# Calculated density of states near the Fermi level and mean nearest-neighbour distance of films that contain tungsten

This table gives 10 films that contain tungsten and their density of states near the Fermi level and mean nearest-neighbour distance. All values come from PBE calculations run in VASP.

```
crystal	crystal structure	film	DOS within 0.2 eV of the Fermi level (states/eV per atom)	mean nearest-neighbour distance (Å)
W4Mo(010)	Fmmm	4.5 Å	1.06	2.597
MgW(100)	Cmmm	10.1 Å	0.87	2.692
WMoN2(11-20)	P3m1	8.8 Å	0.58	1.995
NbWO4(100)	–	11 Å, O at the surface	0.48	1.974
Hf3WO8(100)	Cmmm	3.4 Å	0.97	1.994
W2MoSi6(100)	Fmmm	4.6 Å	0.57	2.549
IrW(001)	Pmma	9.7 Å	0.86	2.712
TiCu2W(001)	–	12 Å, W at the surface	0.92	2.604
TaWMo(110)	Fmm2	5.3 Å	1.09	2.561
NbW(010)	Cmmm	20.5 Å	0.77	2.769
```

The mean nearest-neighbour distance ranges from 1.974 Å for NbWO4(100) to 2.769 Å for NbW(010). The density of states near the Fermi level does not follow the mean nearest-neighbour distance in any clear way here.